## Work function, density of states near the Fermi level and mean nearest-neighbour distance across films with (100) faces that contain gallium

Below are 13 films with (100) faces that contain gallium. For each, work function, density of states near the Fermi level and mean nearest-neighbour distance were computed with PBEsol in GPAW.

```
crystal          crystal structure                     film  work function (eV)  DOS within 0.2 eV of the Fermi level (states/eV per atom)  mean nearest-neighbour distance (Å)
GaSb(100)                    I-4m2                   16.4 Å               4.213                                                       0.39                                2.793
Al6Ga(100)                    C2/m                    9.4 Å               4.066                                                       0.39                                2.787
ZrGa3(100)                       –  10 Å, Ga at the surface               4.255                                                       0.60                                2.729
Zr3Ga2(100)                 P4/mbm                   10.9 Å               3.749                                                       1.28                                2.711
Ta2AlGa4Sn(100)                  –   8 Å, Sn at the surface               4.363                                                       0.37                                2.700
Ga4In(100)                  P4/nbm                   11.4 Å               4.050                                                       0.42                                2.684
TaGa3(100)                  I4/mmm                    7.6 Å               4.523                                                       0.48                                2.669
Ti2Ga3Ge3(100)                   –   8 Å, Ge at the surface               4.298                                                       0.47                                2.654
ZrTa2Ga9(100)                 C2/m                   13.8 Å               4.293                                                       0.40                                2.644
Ga13W6Ge2(100)                   –  14 Å, Ge at the surface               4.574                                                       0.53                                2.621
Ti2Ga3Si3(100)                   –   8 Å, Si at the surface               4.477                                                       0.45                                2.606
GaCoAgSb(100)               Pmn2_1                    7.8 Å               4.296                                                       0.82                                2.454
GaNi2As(100)                Pmn2_1                    3.4 Å               4.582                                                       0.80                                2.330
```

The largest mean nearest-neighbour distance belongs to GaSb(100) (2.793 Å), and the smallest mean nearest-neighbour distance to GaNi2As(100) (2.330 Å). Crystals with a larger work function tend to have a smaller mean nearest-neighbour distance. TaGa3(100) and GaCoAgSb(100) go against this. TaGa3(100) has the larger work function (4.523 eV against 4.296 eV) but the larger mean nearest-neighbour distance (2.669 Å against 2.454 Å).